Mean nearest-neighbour distance, formation energy and band gap for crystals of space group Ima2

Calculated values of mean nearest-neighbour distance, formation energy and band gap are reported here for 11 crystals of space group Ima2. They were obtained with VASP 6.6.1 at the r2SCAN level.

| crystal | mean nearest-neighbour distance (Å) | formation energy (eV/atom) | band gap (eV) |
|---|---|---|---|
| ZrTaSi | 2.670 | -0.68 | 0.00 |
| GaAgTe2 | 2.653 | -0.27 | 0.00 |
| HfTaSi | 2.651 | -0.69 | 0.00 |
| In2AsP | 2.582 | -0.38 | 0.50 |
| TiTaSi | 2.580 | -0.69 | 0.00 |
| ZrRuSi | 2.578 | -1.01 | 0.00 |
| AlIn3SbAsP2 | 2.512 | -0.36 | 0.53 |
| GaInAsP | 2.451 | -0.40 | 0.68 |
| WSnSeS3 | 2.443 | -0.46 | 0.00 |
| Al2AsP | 2.394 | -0.68 | 1.60 |
| ZnSnN2 | 1.971 | 0.32 | 0.00 |

The values of formation energy span the interval between -1.01 eV/atom, for ZrRuSi, and 0.32 eV/atom, for ZnSnN2. We find no consistent trend linking the formation energy to the mean nearest-neighbour distance among the entries listed. The formation energy neither rises nor falls consistently on going down the group in the series TiTaSi -0.69 eV/atom, ZrTaSi -0.68 eV/atom, HfTaSi -0.69 eV/atom.